A table of maximum shift of a host atom and defect formation energy for point defects in crystals that contain strontium

Here we summarize MACE-MPA-0 calculations in MACE of the maximum shift of a host atom and defect formation energy for 7 point defects in crystals that contain strontium.

| crystal | crystal structure | defect | max. shift of a host atom (Å) | defect formation energy (eV) |
|---|---|---|---|---|
| BaSr2O3 | P-3m1 | O vacancy (next to 6 Sr), cell of 23 atoms | 0.11 | 5.96 |
| BaSr4O5 | Immm | O vacancy (site 1 of 3), cell of 29 atoms | 0.15 | 5.47 |
| SrSc2ZrO6 | Pmc2_1 | O vacancy (site 4 of 4), cell of 39 atoms | 0.24 | 5.51 |
| SrLi2Nb2O7 | Cmcm | H interstitial, cell of 25 atoms | 0.47 | 0.20 |
| Sr2HfSnO6 | C2/m | O vacancy (4-fold site), cell of 29 atoms | 0.59 | 5.02 |
| Ba2SrSi6 | P-1 | Sr interstitial, cell of 37 atoms | 1.05 | 2.95 |
| SrAu2 | P6/mmm | Au interstitial, cell of 37 atoms | 1.29 | 1.64 |

Crystals with a larger maximum shift of a host atom mostly have a lower defect formation energy, though the trend is not strict. The trend does not hold for the Sr interstitial in Ba2SrSi6 and the H interstitial in SrLi2Nb2O7. With 1.05 Å against 0.47 Å, the Sr interstitial in Ba2SrSi6 has the larger maximum shift of a host atom, and still its defect formation energy, at 2.95 eV, is higher than that of the H interstitial in SrLi2Nb2O7, at 0.20 eV. In this table, the Au interstitial in SrAu2 has the largest maximum shift of a host atom, at 1.29 Å, and the O vacancy in BaSr2O3 the smallest, at 0.11 Å. These are neutral defects, and the energies assume that atoms are exchanged with the pure elements.